Calculated density and mean nearest-neighbour distance are given here for 11 crystals that contain sulfur. The method is PET-MAD-S 1.6, and the program is UPET 0.3.1. The mean atomic mass is taken from the formula, not from the calculations.

```
crystal            density (g/cm³)  mean atomic mass (u)  mean nearest-neighbour distance (Å)
Sr2SO (R-3m)                 4.227                 55.82                                2.743
HfSnTe2S2 (Imma)             6.191                102.75                                2.657
In2S3 (P6_1)                 4.109                 65.16                                2.464
AgGaS2 (R3m)                 5.279                 60.43                                2.441
Zn3Hg2SeS4 (Imm2)            5.902                 80.45                                2.404
Li4Ge2Se5S (P1)              3.591                 49.99                                2.382
CdCu2SnSe2S2 (P1)            5.278                 72.53                                2.376
LaCuSO (P-6m2)               5.219                 62.63                                2.296
W2MoS8O (Cmmm)               3.926                 61.34                                2.266
SiS2 (Fd-3m)                 1.345                 30.74                                2.098
KPH2SO3 (Cm)                 2.204                 19.02                                1.487
```

Of the crystals in the table, HfSnTe2S2 has the highest density, at 6.191 g/cm³. The lowest density belongs to SiS2, at 1.345 g/cm³. The table shows a tendency. As the mean atomic mass grows, the density mostly grows as well. Compare In2S3 with AgGaS2. The mean atomic mass of In2S3 is higher: 65.16 u against 60.43 u. The density of In2S3 is lower: 4.109 g/cm³ against 5.279 g/cm³. In2S3 has heavier atoms than AgGaS2. Its density is nevertheless lower. The extra room per atom accounts for this, with 26.3 Å³ for In2S3 and 19.0 Å³ for AgGaS2. Mass per atom divided by volume per atom gives the density.